Elastic constant C44, volume per atom, formation energy and Young's modulus results for crystals that contain cadmium

Calculations with LDA in VASP were carried out for 7 crystals that contain cadmium. The table lists the resulting elastic constant C44, volume per atom, formation energy and Young's modulus.

| crystal | C44 (GPa) | volume per atom (Å³) | formation energy (eV/atom) | Young's modulus (GPa) |
|---|---|---|---|---|
| Al2Cd (CdI2 type) | 12.14 | 17.67 | 0.067 | 43 |
| CdTe (zinc blende) | 20.96 | 33.12 | −0.359 | 41 |
| Cd3Te2Se (I-4m2) | 21.59 | 31.11 | −0.406 | 42 |
| Mg2CdHg2Te5 (I-4m2) | 19.16 | 33.07 | −0.454 | 37 |
| Mg2CdHg2Se5 (I-4m2) | 22.58 | 26.87 | −0.671 | 42 |
| Mg2CdHg2S5 (I-4m2) | 26.07 | 23.46 | −0.835 | 48 |
| CdO (zinc blende) | 27.56 | 15.76 | −1.196 | 44 |

Crystals with a higher formation energy generally had a lower elastic constant C44. CdTe and Mg2CdHg2Te5 went against this trend. CdTe had the higher formation energy of the two (−0.359 eV/atom against −0.454 eV/atom), yet its elastic constant C44 was higher: 20.96 GPa against 19.16 GPa. Down the series Mg2CdHg2S5 26.07 GPa, Mg2CdHg2Se5 22.58 GPa, Mg2CdHg2Te5 19.16 GPa, only one element changed, and the elastic constant C44 went down with each step. The upper end of the elastic constant C44 range was 27.56 GPa, for CdO. The lower end was 12.14 GPa, for Al2Cd.